The table below lists the mean nearest-neighbour distance, maximum zone-centre phonon frequency without LO shift, elastic constant C11 and c-axis lattice thermal conductivity at 300 K of 6 crystals of space group P-31m. All values were calculated with PBEsol in VASP.

```
crystal  mean nearest-neighbour distance (Å)  max. phonon at Γ, no LO shift (cm⁻¹)  C11 (GPa)  c-axis lattice thermal conductivity at 300 K (W/(m K))
CdP2O6                                 1.774                                 879.1     439.39                                                     7.2
SrSb2O6                                2.066                                 647.7     226.48                                                     4.3
CaSb2O6                                2.048                                 647.7     248.70                                                     5.0
SrBi2O6                                2.170                                 558.6     170.43                                                     3.2
BaSb2O6                                2.085                                 642.8     205.09                                                     3.7
PbAs2O6                                1.932                                 712.9     272.00                                                     2.8
```

At the top end, the maximum zone-centre phonon frequency without LO shift of CdP2O6 was 879.1 cm⁻¹. At the bottom end was SrBi2O6, with a maximum zone-centre phonon frequency without LO shift of 558.6 cm⁻¹. I found that a larger mean nearest-neighbour distance usually went together with a lower maximum zone-centre phonon frequency without LO shift.